## Density and mean nearest-neighbour distance of crystals of space group Imma that contain oxygen

The density and mean nearest-neighbour distance shown here for 13 crystals of space group Imma that contain oxygen are calculated values. SevenNet was used, with SevenNet-l3i5 as the method. The mean atomic mass is derived from the formula of each crystal rather than calculated.

| crystal | mean atomic mass (u) | density (g/cm³) | mean nearest-neighbour distance (Å) |
|---|---|---|---|
| LaHfNO2 | 72.68 | 8.6 | 2.159 |
| SrHfO3 | 62.82 | 7.5 | 2.178 |
| LaLuCl2O2 | 69.46 | 6.2 | 2.520 |
| SrRuO3 | 47.34 | 6.2 | 2.109 |
| AlInO3 | 37.96 | 6.1 | 1.959 |
| SrZrO3 | 45.37 | 5.2 | 2.202 |
| ZnAlGaO4 | 32.30 | 5.2 | 1.955 |
| KTeSeO6 | 37.96 | 4.4 | 2.042 |
| MgZnSiO4 | 25.97 | 4.4 | 1.802 |
| MgV2O4 | 27.17 | 4.0 | 1.986 |
| Al2CuS2O2 | 30.52 | 3.9 | 2.063 |
| CaTiO3 | 27.19 | 3.9 | 2.045 |
| VO2 | 27.65 | 2.7 | 1.834 |

The largest mean nearest-neighbour distance in the table is found for LaLuCl2O2 (2.520 Å), the smallest for MgZnSiO4 (1.802 Å). When the crystals are compared by mean atomic mass, those with the higher values are mostly found to have a larger mean nearest-neighbour distance too. AlInO3 and CaTiO3 go against this. Although the mean atomic mass of AlInO3 (37.96 u) is higher than that of CaTiO3 (27.19 u), a smaller mean nearest-neighbour distance is obtained for AlInO3: 1.959 Å against 2.045 Å. Likewise, LaHfNO2 is found to have a higher mean atomic mass than SrZrO3 (72.68 u and 45.37 u, respectively), yet a mean nearest-neighbour distance that is smaller (2.159 Å and 2.202 Å).